## Mean nearest-neighbour distance and net spin moment per atom of crystals of four elements

The 13 crystals of four elements in the table are listed with their mean nearest-neighbour distance and net spin moment per atom. These were obtained from calculations with PBE in VASP 6.6.1. The mean atomic mass comes from the formula alone, not from the calculations.

| crystal | structure | mean nearest-neighbour distance (Å) | net moment per atom (μB) | mean atomic mass (u) |
|---|---|---|---|---|
| MnCo9PdPt | P3m1 | 2.540 | 1.58 | 74 |
| Co2Ni2CuPd | P3m1 | 2.487 | 0.83 | 68 |
| ZrRuSn2O6 | R3m | 2.078 | 0.20 | 53 |
| MgVPCl | P4/mmm | 2.559 | 0.00 | 35 |
| TiIrRu2O8 | Pmmm | 1.974 | 0.01 | 48 |
| Na2MnZnO4 | P-6m2 | 1.966 | 0.36 | 29 |
| CsVAs2Te7 | C2 | 2.773 | 0.18 | 112 |
| Ta4Co2WMo | P4/nmm | 2.738 | 0.26 | 140 |
| TmNi2B2C | I4/mmm | 1.855 | 0.24 | 53 |
| Ti2TaVO8 | Immm | 1.982 | 0.17 | 38 |
| Fe2Co2NiPt | P4/mmm | 2.457 | 1.70 | 81 |
| CoNi3PdPt3 | Pmm2 | 2.605 | 0.70 | 116 |
| FeCoNi3Pt3 | Pmm2 | 2.605 | 1.03 | 110 |

Highest value of mean nearest-neighbour distance: CsVAs2Te7, 2.773 Å. Lowest value: TmNi2B2C, 1.855 Å. The mean atomic mass and the mean nearest-neighbour distance tend to rise together. An exception: ZrRuSn2O6, with a higher mean atomic mass than MgVPCl (53 u against 35 u), has a mean nearest-neighbour distance of 2.078 Å, which is smaller than the 2.559 Å of MgVPCl.